# Mean nearest-neighbour distance, minimum optical phonon frequency, bulk modulus and Young's modulus of crystals of three elements from calculation

Here I collect 14 crystals of three elements and give their mean nearest-neighbour distance, minimum optical phonon frequency, bulk modulus and Young's modulus, each calculated with PET-OMAD-S using UPET.

\begin{tabular}{lrrrrr}
\hline
crystal & structure & mean nearest-neighbour distance (Å) & min. optical phonon at Γ (cm⁻¹) & bulk modulus (GPa) & Young's modulus (GPa) \\
\hline
ScAuGe & half-Heusler & 2.68 & 162.97 & 109.0 & 104.5 \\
MgCuSn & half-Heusler & 2.66 & 160.79 & 67.5 & 92.9 \\
LuNiSb & half-Heusler & 2.69 & 155.95 & 107.1 & 139.2 \\
Hf2CN & P4/mmm & 2.28 & 150.44 & 246.5 & 416.6 \\
HfTi3Si8 & Pmm2 & 2.50 & 98.35 & 132.7 & 235.1 \\
Zr3Ta2C5 & R-3m & 2.26 & 84.34 & 248.2 & 398.7 \\
Ga3AlAs4 & P-4m2 & 2.45 & 63.52 & 64.4 & 92.8 \\
GaCuSe2 & I-42d & 2.39 & 59.93 & 66.9 & 72.5 \\
CsInS2 & R-3m & 2.85 & 55.03 & 46.3 & 54.4 \\
CsLaSe2 & R-3m & 3.17 & 53.89 & 32.3 & 37.3 \\
MgWS4 & P2/c & 2.32 & 50.57 & 64.8 & 51.9 \\
K3I2Br & P4/mmm & 3.56 & 24.75 & 15.1 & 16.9 \\
ZnHgS2 & P4/mmm & 2.62 & -65.16 & 84.2 & 87.1 \\
Zn6As3P & R-3m & 2.46 & -68.73 & 71.7 & 54.2 \\
\hline
\end{tabular}

The highest bulk modulus in the table belongs to Zr3Ta2C5, at 248.2 GPa, and the lowest to K3I2Br, at 15.1 GPa. Crystals with a higher Young's modulus mostly have a higher bulk modulus as well. Compare Ga3AlAs4 with Zn6As3P. Although Ga3AlAs4 has the higher Young's modulus, 92.8 GPa against 54.2 GPa, its bulk modulus of 64.4 GPa is lower than that of Zn6As3P, 71.7 GPa.

In the table below I list a negative frequency wherever the calculation gave an imaginary one. An imaginary frequency means that the structure is not stable in this form.